# A table of electron affinity, minimum direct gap and ionisation energy for films that contain indium

The following table collects electron affinity, minimum direct gap and ionisation energy for 13 films that contain indium. These are calculated values, obtained with PBE using PySCF.

| crystal | crystal structure | film | electron affinity (eV) | minimum direct gap (eV) | ionisation energy (eV) |
|---|---|---|---|---|---|
| AlInP2(11-20) | R3m | 8.1 Å | 4.151 | 1.810 | 5.7 |
| InSb(110) | – | 9 Å, Sb at the surface | 3.802 | 0.745 | 4.5 |
| AlInBiSb(11-20) | R3m | 9.2 Å | 3.793 | 0.787 | 4.5 |
| In2SbAs(11-20) | R3m | 9.1 Å | 3.966 | 0.686 | 4.7 |
| In4SbAsP2(11-20) | – | 9 Å, As at the surface | 4.085 | 0.843 | 4.9 |
| In3AsP2(100) | I-4m2 | 8.5 Å | 4.103 | 1.028 | 5.1 |
| AlIn2As3(100) | I-4m2 | 6.4 Å | 4.498 | 0.822 | 4.9 |
| AlIn2Sb2As(11-20) | P3m1 | 6.7 Å | 4.418 | 0.572 | 4.8 |
| In2AsN(10-10) | – | 8 Å, N at the surface | 4.546 | 0.494 | 4.7 |
| In4BiSbP2(11-20) | – | 9 Å, Bi at the surface | 3.774 | 0.812 | 4.6 |
| InAs(11-20) | wurtzite | 4.4 Å | 3.370 | 1.831 | 5.2 |
| In3SbAs2(110) | – | 13 Å, Sb at the surface | 4.286 | 0.263 | 4.5 |
| In2SbP(11-20) | – | 9 Å, Sb at the surface | 3.970 | 0.861 | 4.8 |

If we compare the minimum direct gap with the ionisation energy, we see a general tendency for a larger minimum direct gap to come with a higher ionisation energy. We should not read too much into this tendency. For AlInBiSb(11-20) the minimum direct gap is 0.787 eV and for In2AsN(10-10) it is 0.494 eV, so AlInBiSb(11-20) has the larger minimum direct gap. Its ionisation energy, however, is lower, at 4.5 eV against 4.7 eV.